### Crystals that contain tungsten: calculated volume per atom and density

For 8 crystals that contain tungsten, the volume per atom and density given below were computed with VASP 6.6.1 at the PBE level. As PBE commonly overestimates volumes by a small amount, the derived densities tend to fall slightly short of measurement. It should be borne in mind that such calculations do not indicate whether every crystal listed can be made. Some are known only on paper.

| crystal | volume per atom (Å³) | density (g/cm³) |
|---|---|---|
| TiTa4WC6 (C2/m) | 10.93 | 13.00 |
| W3O8 (Cmmm) | 11.74 | 8.73 |
| W3Mo2Si10 (Fmmm) | 13.64 | 8.31 |
| WMoAsP (Pmm2) | 15.48 | 10.34 |
| Nb2NiWMo4 (P4/nmm) | 15.84 | 10.64 |
| WMo2 (CdI2 type) | 15.93 | 13.06 |
| TiTa2W3 (P2/m) | 16.78 | 15.86 |
| Ta2W (CdI2 type) | 17.45 | 17.31 |

Of all entries, Ta2W shows the largest volume per atom, 17.45 Å³, whereas the volume per atom of TiTa4WC6, 10.93 Å³, is the smallest. Crystals with a larger volume per atom tend to have a higher density. This tendency is not without exceptions. Although W3Mo2Si10 has the larger volume per atom (13.64 Å³ against 10.93 Å³ for TiTa4WC6), its density of 8.31 g/cm³ is lower than that of TiTa4WC6, 13.00 g/cm³. In units of g/cm³, the density is 1.6605 times the mean atomic mass in u divided by the volume per atom in Å³.